### Table of minimum direct gaps for crystals of three elements

For 13 crystals of three elements, we report the minimum direct gaps as obtained from calculations with SCAN, run in VASP. The crystal structures used here had already been relaxed with r2SCAN before these calculations were run. No calculation is needed for the mean atomic mass, which is obtained from the composition given by the formula.

```
crystal	structure	minimum direct gap (eV)	mean atomic mass (u)
RbAuI3	C2/m	0.99	132.6
Cd4HgTe5	Imm2	0.48	128.8
ZrCoBi	half-Heusler	1.91	119.7
MgCdTe2	R3m	1.64	98.0
InAlSb2	P3m1	0.48	96.3
Hf2N2O	P2_1/m	2.21	80.2
Zn2PbS3	P-3m1	1.28	72.4
RbZn4As3	P4/mmm	0.17	71.5
BaSnO3	I4/m	2.09	60.8
Ca2HfO4	Pbam	4.30	46.1
ScInO3	R-3	3.98	41.6
Li2PbF6	P321	4.04	37.2
SnSiO4	Pnc2	3.28	35.1
```

The minimum direct gap ranges from 0.17 eV for RbZn4As3 up to 4.30 eV for Ca2HfO4. The minimum direct gaps and mean atomic masses in the table broadly move in opposite directions, so that a crystal with a larger minimum direct gap usually has a lower mean atomic mass. Set against RbZn4As3, ZrCoBi breaks the pattern: with 1.91 eV its minimum direct gap is larger than the 0.17 eV of RbZn4As3, but with 119.7 u its mean atomic mass is higher than the 71.5 u of RbZn4As3.